### Calculated density, elastic constant C44, shear modulus and Poisson's ratio of crystals of three elements

The table below lists the density, elastic constant C44, shear modulus and Poisson's ratio of 15 crystals of three elements. All values were calculated with MACE-MPA-0 in MACE 0.3.16.

```
crystal   structure  density (g/cm³)  C44 (GPa)  shear modulus (GPa)  Poisson's ratio
ZrHfC2       P4/mmm             9.46        196                195.9             0.22
K5Sr2P3        Fmmm             2.33         12                 12.9             0.25
ReWO6        P4/mmm             6.91         63                115.7             0.27
Ta2Cd2O7      Fd-3m             7.95         88                 84.2             0.28
PbSb2O6       P-31m             6.60         34                 43.3             0.29
CoNiCu         P3m1             8.91         68                 80.0             0.30
Li2AgP     P6_3/mmc             4.01         20                 24.3             0.30
In2CoNi      P4/mmm             9.34         72                 47.2             0.33
TiTaC         P-3m1             9.93         37                 71.4             0.33
Y2ZnO4          R3m             4.89         49                 43.9             0.34
Ni6BAs2       P-62m             8.52         62                 54.6             0.36
CaSi2Ge2      P-3m1             3.79         34                 12.5             0.40
TiFeO3          R32             4.57         26                 29.0             0.42
HfCo2Pt2     I4/mmm            14.46         43                 35.0             0.42
TaNb3N4       Pm-3m             9.69          5                 47.9             0.43
```

Of all the crystals in the table, ZrHfC2 has the highest elastic constant C44, 196 GPa, and TaNb3N4 has the lowest, 5 GPa. There is a tendency here: a higher elastic constant C44 usually goes along with a higher shear modulus.

Here is one case that does not fit: the elastic constant C44 is 34 GPa for CaSi2Ge2 and 5 GPa for TaNb3N4, while the shear modulus is 12.5 GPa for CaSi2Ge2 and 47.9 GPa for TaNb3N4, so CaSi2Ge2 has the lower shear modulus of the two. A further exception shows up when we compare In2CoNi with TiTaC. Even though In2CoNi has the higher elastic constant C44 of the two (72 GPa versus 37 GPa), the shear modulus of In2CoNi is lower, with 47.2 GPa while TiTaC reaches 71.4 GPa.